We calculated the mean nearest-neighbour distance and formation energy of 15 crystals that contain magnesium with PBE in GPAW, and the results are listed below. Unlike the other columns, the mean atomic mass needs no calculation: it comes straight from the formula.

```
crystal,structure,mean nearest-neighbour distance (Å),mean atomic mass (u),formation energy (eV/atom)
Mg3Bi2,P-3m1,2.99,98.2,-0.22
MgCdTe2,R3m,2.83,98.0,-0.67
MgAg4Sn,F-43m,2.93,95.7,-0.05
MgSnTeSe,P4/mmm,2.99,87.4,-0.61
MgZn2Cd2Se5,C2/m,2.69,77.5,-0.58
SrMgBr4,R-3m,2.85,71.9,-1.73
MgAlSe2I,P2/m,2.62,67.2,-0.73
KMgSb,P4/nmm,3.17,61.7,-0.60
SrCa2MgGe2,Pmn2_1,2.90,56.2,-0.48
NaMgGe,P4/nmm,2.92,40.0,-0.13
MgTi11Si8,P4/m,2.51,38.8,-0.71
Mg2CdO3,Immm,2.14,34.8,-2.05
MgNiO2,R-3m,2.11,28.7,-1.62
Mg3CdF8,C2/m,2.04,28.1,-3.16
Mg3ZnF8,Pmmm,2.02,24.2,-3.21
```

The mean nearest-neighbour distance ranges from 2.02 Å for Mg3ZnF8 up to 3.17 Å for KMgSb. On the whole, crystals with a larger mean nearest-neighbour distance also have a higher formation energy, though not every pair follows this. KMgSb goes against this: its mean nearest-neighbour distance is larger than that of NaMgGe (3.17 Å against 2.92 Å), yet its formation energy is lower (-0.60 eV/atom against -0.13 eV/atom). Keep in mind that these calculations say nothing about whether every crystal here can be made, and some are known only on paper.